**Calculated effective hole mass and minimum direct gap for crystals that contain indium**

The table below lists 8 crystals that contain indium. For each crystal it gives the effective hole mass and minimum direct gap. All values were calculated with PBEsol+D3(BJ) in SIESTA 5.4.2. Before these calculations, the structures were relaxed. The method used for that step was PBE.

| crystal | structure | hole mass (mₑ) | minimum direct gap (eV) |
|---|---|---|---|
| Al3GaInAs5 | R3m | 0.135 | 0.340 |
| AlGa2In3N6 | Cm | 0.244 | 0.611 |
| AlGa2In3P6 | Cm | 0.212 | 0.830 |
| Al3GaIn2N6 | P3m1 | 0.513 | 1.058 |
| KInSe2 | I-42d | 0.619 | 1.357 |
| AlGaIn2O6 | P-6m2 | 1.849 | 1.774 |
| InPS4 | I-4 | 0.907 | 2.342 |
| CsInBrF2 | Imm2 | 1.311 | 3.188 |

The effective hole mass is largest for AlGaIn2O6. Its value is 1.849 mₑ. The effective hole mass is smallest for Al3GaInAs5. Its value is 0.135 mₑ. There is a tendency in the table. Crystals with a larger effective hole mass generally show a larger minimum direct gap. It holds for most crystals, but not necessarily for all. Be careful with this trend. For AlGa2In3N6, the effective hole mass is 0.244 mₑ and the minimum direct gap is 0.611 eV. For AlGa2In3P6, the effective hole mass is 0.212 mₑ and the minimum direct gap is 0.830 eV. Here the larger effective hole mass comes with a minimum direct gap that is smaller.